**Calculated elastic constant C44, shear modulus and volume per atom for crystals that contain copper**

Below are elastic constant C44, shear modulus and volume per atom of 13 crystals that contain copper. All values come from PET-OMat-S calculations in UPET.

| crystal | C44 (GPa) | shear modulus (GPa) | volume per atom (Å³) |
|---|---|---|---|
| Cu3Pt (Cu3Au type) | 92.93 | 62.6 | 12.84 |
| CoCuRu2 (P-6m2) | 91.24 | 110.8 | 12.71 |
| CrCuSn2O6 (R3) | 64.07 | 69.5 | 11.81 |
| Al2Ni5Cu (I4/mmm) | 126.73 | 83.3 | 11.37 |
| InNiCu2 (P4/mmm) | 63.09 | 45.0 | 13.75 |
| Al4CuRu (P4/mmm) | 44.81 | 50.6 | 16.64 |
| InCuSe2 (I-42d) | 29.29 | 20.4 | 25.36 |
| FeNi3CuPt3 (P-4m2) | 97.26 | 76.1 | 12.96 |
| TiCu (CsCl type) | 65.20 | 36.8 | 14.55 |
| Al2Cu (antifluorite) | 46.44 | 42.3 | 16.02 |
| TiCdCu2Te4 (I-42m) | 14.83 | 12.2 | 29.55 |
| AlCo2Cu2 (I4/mmm) | 127.11 | 54.6 | 11.55 |
| InCuSnBi (P3m1) | 14.97 | 8.9 | 25.97 |

The elastic constant C44 ranges from 14.83 GPa for TiCdCu2Te4 to 127.11 GPa for AlCo2Cu2. The volume per atom and the elastic constant C44 largely run against each other: a larger volume per atom usually comes with a lower elastic constant C44. Against this tendency, FeNi3CuPt3 has a larger volume per atom than CrCuSn2O6 (12.96 Å³ against 11.81 Å³) and still a higher elastic constant C44 (97.26 GPa against 64.07 GPa). Of the crystals listed, 3 contain indium. Their mean elastic constant C44 is 35.78 GPa, compared with 77.06 GPa for the others.